PBEsol calculations in Quantum ESPRESSO 7.5 give the distance to the site's neighbours, maximum atomic spin moment and density of states near the Fermi level of the 8 point defects in crystals that contain cobalt listed here.

```
crystal	crystal structure	defect	mean distance to neighbours (Å)	max. spin moment of an atom (μB)	DOS within 0.4 eV of the Fermi level (states/eV per atom)
Al2CoCu	P4/mmm	6.25% Mn	2.6572	3.022	0.44
Fe2Co3Ni3	P-4m2	16.7% Pd	2.5252	2.814	0.83
Fe3Co2Ni3	P-4m2	16.7% Zn	2.5117	2.652	0.86
Co2Cu	P-3m1	Ni-doped, cell of 27 atoms	2.4654	1.681	0.84
CoNi3B2	Fmm2	25% Fe	2.4421	1.689	0.77
Al7Co	P-6m2	Ni-doped, cell of 32 atoms	2.4336	0.000	0.48
YCo5	P6/mmm	6.67% Fe	2.4092	2.523	1.28
FeCoB2	Pmn2_1	25% Al	2.2135	0.493	0.53
```

The largest maximum atomic spin moment in the table belongs to Al2CoCu with 6.25% Mn, 3.022 μB, the smallest to Ni-doped Al7Co, 0.000 μB. A larger distance to the site's neighbours tends to go with a larger maximum atomic spin moment. One exception is Ni-doped Co2Cu. Its distance to the site's neighbours is larger than that of YCo5 with 6.67% Fe, 2.4654 Å against 2.4092 Å, but its maximum atomic spin moment is smaller, 1.681 μB against 2.523 μB.